# Shear modulus, density and volume per atom, computed for crystals of space group Cm

This table contains 10 crystals of space group Cm with their shear modulus, density and volume per atom, calculated with PET-MAD-S 1.6 in UPET.

```
crystal,shear modulus (GPa),density (g/cm³),volume per atom (Å³)
TaNbAs2P2,84.8,7.85,17.120
Al2Ga5InP8,46.2,3.78,20.984
SrTaNb2C6,42.0,6.97,12.550
Al7Ga2As6P3,42.0,3.64,22.061
Zn4TeSe3,27.3,5.37,24.189
Ba3CdSiGe4,25.7,5.68,27.394
LaAl2GaSb4,21.1,5.06,30.741
Zn3Cd4Te6Se,17.2,5.66,31.255
Cd4TeSe2S,14.5,5.42,29.388
In5Ag4AuSn2,13.8,8.88,22.445
```

Shear modulus ranges from 13.8 GPa for In5Ag4AuSn2 to 84.8 GPa for TaNbAs2P2. In most cases, the higher the shear modulus, the smaller the volume per atom. One exception: shear modulus is 21.1 GPa for LaAl2GaSb4 and 13.8 GPa for In5Ag4AuSn2, while volume per atom is 30.741 Å³ for LaAl2GaSb4 and 22.445 Å³ for In5Ag4AuSn2, so the volume per atom of LaAl2GaSb4 is larger despite its higher shear modulus. Crystals that contain phosphorus (3 entries) have a mean shear modulus of 57.7 GPa, the others one of 23.1 GPa.

The data say nothing about whether the crystals can be prepared. Some of them are purely hypothetical.